Using Quantum ESPRESSO with PBEsol, the minimum direct gap and density were computed for 11 crystals of space group Pnma that contain oxygen. The table below summarises the results.

```
crystal,minimum direct gap (eV),density (g/cm³)
Al2GeO5,3.79,3.89
PbHBrO,3.08,6.83
Al2SnO5,2.58,4.46
In2SnO5,0.99,6.29
MgSiO3,5.90,4.07
La2TiO5,3.56,5.55
Al2SiO5,5.24,3.23
NaScSe2O6,3.87,3.75
ScAlO3,4.85,4.30
La2S2O,1.98,5.33
PbZrO3,2.62,8.27
```

The density ranged from 3.23 g/cm³ for Al2SiO5 to 8.27 g/cm³ for PbZrO3. A smaller minimum direct gap was usually found in the crystals whose density was higher.

One exception was PbHBrO, whose density of 6.83 g/cm³ was higher than the 5.33 g/cm³ of La2S2O, while its minimum direct gap, 3.08 eV, was larger than that of La2S2O, 1.98 eV. In the comparison of MgSiO3 with NaScSe2O6, the tendency did not hold either. MgSiO3 reached the higher density of the two (4.07 g/cm³ versus 3.75 g/cm³), yet its minimum direct gap (5.90 eV) was larger than that of NaScSe2O6 (3.87 eV). Splitting the table gave a mean density of 3.97 g/cm³ for the 4 crystals that contain aluminium and of 5.73 g/cm³ for the others.